**Calculated degree of spin polarisation near the Fermi level, net spin moment per atom and density of states near the Fermi level of crystals of space group Fmm2**

This table collects degree of spin polarisation near the Fermi level, net spin moment per atom and density of states near the Fermi level for 10 crystals of space group Fmm2, each calculated with r2SCAN in VASP. Geometries come from a prior relaxation with PBEsol.

| crystal | degree of spin polarisation (%) | net moment per atom (μB) | DOS within 0.2 eV of the Fermi level (states/eV per atom) |
|---|---|---|---|
| MnFeCo2Ni | 37.32 | 1.9 | 0.89 |
| Co3PdB2 | 64.89 | 0.7 | 0.65 |
| TiVMn2B2 | 0.19 | 0.5 | 0.61 |
| MnCoNi2B2 | 27.09 | 0.8 | 0.59 |
| CoNi2PtB2 | 10.56 | 0.2 | 0.55 |
| Na2OsBr3Cl3 | 99.99 | 0.2 | 0.38 |
| Tl2OsBr3Cl3 | 99.97 | 0.2 | 0.37 |
| Rb2OsBr3Cl3 | 99.93 | 0.2 | 0.35 |
| K2OsBr3Cl3 | 99.93 | 0.2 | 0.34 |
| Cs2OsBr3Cl3 | 99.90 | 0.2 | 0.31 |

MnFeCo2Ni and Cs2OsBr3Cl3 mark the two ends of the range in density of states near the Fermi level, with 0.89 states/eV per atom and 0.31 states/eV per atom. As a rule, the entries with a higher density of states near the Fermi level are also those with a larger net spin moment per atom. The trend does not hold for Co3PdB2 and MnCoNi2B2. Although the density of states near the Fermi level of Co3PdB2 is higher (0.65 states/eV per atom versus 0.59 states/eV per atom), its net spin moment per atom is smaller (0.7 μB versus 0.8 μB).